## Survey of change in volume per atom, substitution energy and distance to the site's neighbours in cadmium-doped crystals

The table below lists the change in volume per atom, substitution energy and distance to the site's neighbours of 12 cadmium-doped crystals, all calculated with PET-MAD-S 1.6 in UPET.

```
crystal      crystal structure                      defect  change in volume (%)  substitution energy (eV)  mean distance to neighbours (Å)
NaBi                    P4/mmm  Cd-doped, cell of 32 atoms                 -0.49                     0.414                            3.415
SrAg4BiSb                  R3m  Cd-doped, cell of 28 atoms                  0.76                     0.041                            3.204
CaHgBi            half-Heusler  Cd-doped, cell of 24 atoms                  0.33                     0.119                            3.119
GaAlSb2                    R3m  Cd-doped, cell of 28 atoms                  1.09                     0.446                            2.775
AlAs                 NiAs type  Cd-doped, cell of 48 atoms                  1.04                     0.832                            2.762
SrAl2Si2                 P-3m1  Cd-doped, cell of 30 atoms                  1.18                     0.550                            2.667
Be4GaRe                  F-43m  Cd-doped, cell of 24 atoms                  2.32                     1.758                            2.655
Al2InAsP2                 Imm2  Cd-doped, cell of 30 atoms                 -0.17                     0.653                            2.580
AlGa2In2As5                R3m  Cd-doped, cell of 30 atoms                 -0.30                     0.752                            2.572
Ga3AsP2                 Cmc2_1  Cd-doped, cell of 24 atoms                  1.92                     1.210                            2.508
WN                     WC type  Cd-doped, cell of 36 atoms                  1.95                     0.782                            2.364
Al5GaPN5                  P3m1  Cd-doped, cell of 36 atoms                  2.76                     4.028                            2.208
```

- Cd-doped Al5GaPN5 stands out with the highest substitution energy in the table (4.028 eV), and Cd-doped SrAg4BiSb has the lowest substitution energy (0.041 eV).
- There is a general tendency for a larger distance to the site's neighbours to come with a lower substitution energy, with some exceptions.
- Not every crystal fits, though. Cd-doped AlAs has a distance to the site's neighbours of 2.762 Å against 2.580 Å for Cd-doped Al2InAsP2, but its substitution energy, at 0.832 eV, is higher than the 0.653 eV of Cd-doped Al2InAsP2.
- The same happens with Cd-doped Be4GaRe and Cd-doped WN. Although Cd-doped Be4GaRe has the larger distance to the site's neighbours of the two (2.655 Å versus 2.364 Å), its substitution energy is higher, with 1.758 eV for Cd-doped Be4GaRe against 0.782 eV for Cd-doped WN.
- Averaged over the 3 crystals that contain phosphorus, the substitution energy is 1.964 eV. For the others it is 0.633 eV.

The energies below are for neutral defects, taking the pure elements as the source and sink of atoms.